This brief covers 12 crystals that contain gallium. Their maximum zone-centre phonon frequency without LO shift and mean nearest-neighbour distance were calculated with PBE+D3(BJ), run in SIESTA. The mean atomic mass is not a calculated result but follows from the formula.

```
crystal        structure  max. phonon at Γ, no LO shift (cm⁻¹)  mean nearest-neighbour distance (Å)  mean atomic mass (u)
AlGa2In2Sb5         Imm2                                   311                                 2.71                   100
GaAlSb2             P3m1                                   325                                 2.67                    85
Ga2InSbAs2          P3m1                                   247                                 2.57                    88
Ga2SbAs             P3m1                                   255                                 2.53                    84
GaInAs2              R3m                                   251                                 2.53                    84
Ga2InAs3           I-4m2                                   255                                 2.51                    80
Ga2SbP             P-4m2                                   327                                 2.48                    73
Ga4SbAsP2          P-42m                                   339                                 2.45                    67
Ga2AsP              P3m1                                   355                                 2.40                    61
GaP          zinc blende                                   362                                 2.37                    50
GaAlP2              P3m1                                   448                                 2.37                    40
Ga3As2N            I-4m2                                   439                                 2.27                    62
```

On the whole, the mean atomic mass rises with the mean nearest-neighbour distance. For GaP and Ga3As2N the order is different: GaP has the larger mean nearest-neighbour distance (2.37 Å versus 2.27 Å), while its mean atomic mass (50 u) is lower than that of Ga3As2N (62 u). AlGa2In2Sb5 has the largest mean nearest-neighbour distance (2.71 Å), while Ga3As2N has the smallest mean nearest-neighbour distance (2.27 Å).